### Crystals of space group P3m1 that contain lead: calculated Poisson's ratio and mean nearest-neighbour distance

Using UPET with PET-MAD-S 1.6, we calculated the Poisson's ratio and mean nearest-neighbour distance of 12 crystals of space group P3m1 that contain lead, and the results are collected in the table.

```
crystal,Poisson's ratio,mean nearest-neighbour distance (Å)
SiSnPb,0.319,2.698
Si5PbC6,0.203,1.907
Ge5PbC6,0.198,1.995
GePbC2,0.229,2.076
Sn5PbC6,0.227,2.193
MgSnPbSe3,0.284,2.907
Si5Ge6Pb,0.266,2.432
Pb2SbCl,0.438,3.059
MgZnPbS3,0.410,2.655
GePb3C2,0.301,2.379
GeSn2Pb3,0.324,2.812
ZnPbSeS,0.292,2.524
```

At 0.438, the Poisson's ratio of Pb2SbCl is the highest listed. Ge5PbC6 sits at the other end with 0.198. In general, a larger mean nearest-neighbour distance goes with a higher Poisson's ratio in this table. Consider MgSnPbSe3 and MgZnPbS3. Although the mean nearest-neighbour distance of MgSnPbSe3 is larger (2.907 Å against 2.655 Å), its Poisson's ratio is lower: 0.284 against 0.410. In Si5PbC6 0.203, Ge5PbC6 0.198, Sn5PbC6 0.227, a single element moves down its group, and the Poisson's ratio changes direction along the way.

Whether every one of these crystals can be made is not shown by calculations like these, and some exist only on paper.